## Density of states near the Fermi level and substitution energy of point defects in crystals that contain arsenic

12 point defects in crystals that contain arsenic, density of states near the Fermi level and substitution energy. All values calculated with PBE in Quantum ESPRESSO.

| crystal | crystal structure | defect | DOS within 0.4 eV of the Fermi level (states/eV per atom) | substitution energy (eV) |
|---|---|---|---|---|
| BaTi2As2O | P4/mmm | P-doped, cell of 24 atoms | 0.70 | 4.9 |
| LiAg2AsO4 | I-42m | Hg-doped, cell of 32 atoms | 0.11 | 0.3 |
| SbAsTe2Se | C2 | I-doped, cell of 30 atoms | 0.48 | 0.1 |
| AlGa3As2N2 | P3m1 | Mg-doped, cell of 32 atoms | 0.16 | 0.7 |
| Li2Fe2AsP | P4mm | O-doped, cell of 24 atoms | 0.50 | 0.1 |
| CuAsS | Pnma | Al-doped, cell of 24 atoms | 0.17 | -0.5 |
| GaInAsN | R3m | C-doped, cell of 28 atoms | 0.13 | 1.5 |
| Cu4SbAs | P4mm | Ge-doped, cell of 24 atoms | 0.32 | 0.1 |
| In3AsPN | P3m1 | O-doped, cell of 24 atoms | 0.12 | -3.0 |
| KCu4As2 | R-3m | Si-doped, cell of 28 atoms | 0.30 | 0.7 |
| ZrAs | P6_3/mmc | Pb-doped, cell of 32 atoms | 0.38 | 2.2 |
| NbAs | WC type | Ta-doped, cell of 36 atoms | 0.29 | 0.3 |

For these crystals, density of states near the Fermi level and substitution energy are not related in any evident way. P-doped BaTi2As2O has the highest density of states near the Fermi level in the table (0.70 states/eV per atom), Hg-doped LiAg2AsO4 the lowest (0.11 states/eV per atom). Crystals that contain nitrogen (3 of them) average 0.14 states/eV per atom in density of states near the Fermi level. The remaining crystals average 0.36 states/eV per atom. The energies given are for neutral defects, with the pure elements as the source and sink of exchanged atoms.